Using SevenNet and SevenNet-l3i5, we calculated the formation energy, Debye temperature, Young's modulus and mean nearest-neighbour distance of 13 crystals of space group Cm, and the table that follows lists them for each crystal.

| crystal | formation energy (eV/atom) | elastic Debye temperature (K) | Young's modulus (GPa) | mean nearest-neighbour distance (Å) |
|---|---|---|---|---|
| Al4GaInN6 | -0.994 | 670 | 240 | 1.9249 |
| MgZnAl4O8 | -2.657 | 644 | 178 | 1.9091 |
| Mg2TiSiO6 | -2.805 | 582 | 128 | 1.7899 |
| Hf3Nb4C3N4 | -1.097 | 508 | 317 | 2.2054 |
| Mg2SiSnO6 | -2.285 | 473 | 110 | 1.8480 |
| In2SiGeO7 | -1.936 | 445 | 134 | 1.7738 |
| La4B2N3O2 | -1.853 | 370 | 131 | 1.9446 |
| LaScTa2O8 | -3.146 | 339 | 105 | 1.9933 |
| MgZn3Cd2O6 | -1.456 | 328 | 82 | 2.0268 |
| AlIn3O6 | -1.800 | 316 | 81 | 2.0105 |
| Mg2ZnSi2GeP6 | -0.235 | 308 | 49 | 2.2969 |
| Ni2Pt3Ir5 | 0.056 | 296 | 238 | 2.6478 |
| Si7Ge3Pb2 | 0.180 | 235 | 53 | 2.4865 |

Of all the crystals here, Al4GaInN6 has the highest Debye temperature (670 K), while Si7Ge3Pb2 has the lowest (235 K). On the whole, the mean nearest-neighbour distance falls as the Debye temperature rises: where the Debye temperature is higher, the mean nearest-neighbour distance is usually smaller. Not every pair follows the trend. Compare Al4GaInN6 and In2SiGeO7: the Debye temperature is 670 K for Al4GaInN6 and 445 K for In2SiGeO7, while the mean nearest-neighbour distance is 1.9249 Å and 1.7738 Å, so here the mean nearest-neighbour distance is larger for the crystal whose Debye temperature is higher.